A table of net spin moment per atom, work function and density of states near the Fermi level for films that contain aluminium

Here are 9 films that contain aluminium, each with its net spin moment per atom, work function and density of states near the Fermi level as calculated with r2SCAN in VASP 6.6.1. All structures had been relaxed with PBE before these calculations.

| crystal | crystal structure | film | net moment per atom (μB) | work function (eV) | DOS within 0.2 eV of the Fermi level (states/eV per atom) |
|---|---|---|---|---|---|
| AlFe3(110) | – | 8 Å, Fe at the surface | 1.9 | 4.7 | 0.8 |
| Mn3Cr2Al5Ge5(100) | – | 10 Å, Cr at the surface | 0.9 | 4.6 | 0.5 |
| MnAlGe(100) | – | 10 Å, Mn at the surface | 0.9 | 4.6 | 0.4 |
| Mn3Al5Fe2Ge5(100) | – | 10 Å, Fe at the surface | 0.8 | 4.5 | 0.4 |
| Al2CoCuRu2(100) | Cmmm | 4.1 Å | 0.6 | 4.5 | 0.7 |
| VAl3(100) | I4/mmm | 3.8 Å | 0.5 | 4.5 | 0.7 |
| AlCoAg(11-20) | P3m1 | 7.0 Å | 0.6 | 4.3 | 0.4 |
| AlCoCu(110) | half-Heusler | 3.9 Å | 0.4 | 4.2 | 0.6 |
| Na2Mn3Al5Ge5(100) | – | 10 Å, Na at the surface | 0.6 | 2.1 | 0.4 |

The largest net spin moment per atom belongs to AlFe3(110) (1.9 μB), the smallest net spin moment per atom to AlCoCu(110) (0.4 μB). The work function mostly goes up with the net spin moment per atom.

The tendency does not hold for AlCoAg(11-20) and VAl3(100). With 0.6 μB, AlCoAg(11-20) has a larger net spin moment per atom than VAl3(100) (0.5 μB), while its work function, 4.3 eV, is smaller than that of VAl3(100) (4.5 eV). The mean net spin moment per atom is 0.5 μB among the 3 crystals that contain cobalt and 0.9 μB among the others.